Computed change in volume per atom, distance to the site's neighbours and maximum gap near the Fermi level across point defects in crystals that contain carbon

Collected below are 16 point defects in crystals that contain carbon and their change in volume per atom, distance to the site's neighbours and maximum gap near the Fermi level, each value the result of a PBEsol calculation in VASP.

| crystal | crystal structure | defect | change in volume (%) | mean distance to neighbours (Å) | max. gap near the Fermi level (eV) |
|---|---|---|---|---|---|
| NiCO3 | R-3c | Au-doped, cell of 40 atoms | 3.9 | 2.26 | 0.564 |
| Sr2CN2Cl2 | C2/m | 12.5% S | 3.6 | 1.72 | 2.148 |
| LiC | Immm | P-doped, cell of 32 atoms | 3.1 | 1.63 | 2.317 |
| Al4C3 | R-3m | As-doped, +1.5% biaxial strain in the (0001) plane, cell of 28 atoms | 2.7 | 2.32 | 0.732 |
| SiC3 | R3m | P-doped, −0.75% biaxial strain in the (0001) plane, cell of 28 atoms | 2.3 | 1.94 | 0.674 |
| Si5PbC6 | Cm | Ge-doped, cell of 24 atoms | 1.0 | 2.01 | 0.671 |
| CaC2 | C2/c | P-doped, cell of 24 atoms | 0.5 | 1.62 | 1.210 |
| C | diamond | 3.12% N | 0.5 | 1.59 | 3.432 |
| VInC2 | Cm | 11.1% Hf, +1.5% biaxial strain in the (11-20) plane | −0.5 | 2.15 | 0.656 |
| SiPbC2 | P-4m2 | Sb-doped, cell of 32 atoms | −0.5 | 2.15 | 0.950 |
| Si4SnC5 | I-4 | N-doped, cell of 40 atoms | −0.5 | 1.94 | 1.549 |
| ZrSiC2 | P6_3mc | 6.25% N | −0.5 | 2.00 | 0.807 |
| Si3SnC4 | P3m1 | Al-doped, cell of 32 atoms | −2.3 | 1.98 | 1.131 |
| SiC | Cm | B-doped, cell of 32 atoms | −2.3 | 1.72 | 1.485 |
| Si6GeC5 | R3 | N-doped, cell of 48 atoms | −3.6 | 1.93 | 1.377 |
| SnC | P6_3mc | 25% V, +0.8% biaxial strain in the (0001) plane | −5.2 | 2.06 | 0.447 |

C with 3.12% N tops the list for maximum gap near the Fermi level with 3.432 eV, while SnC with 25% V comes last with 0.447 eV. By and large, the larger the distance to the site's neighbours, the smaller the maximum gap near the Fermi level. The tendency has exceptions, among them As-doped Al4C3 and SnC with 25% V. Although the distance to the site's neighbours of As-doped Al4C3 is larger, at 2.32 Å against 2.06 Å, its maximum gap near the Fermi level is larger: 0.732 eV against 0.447 eV.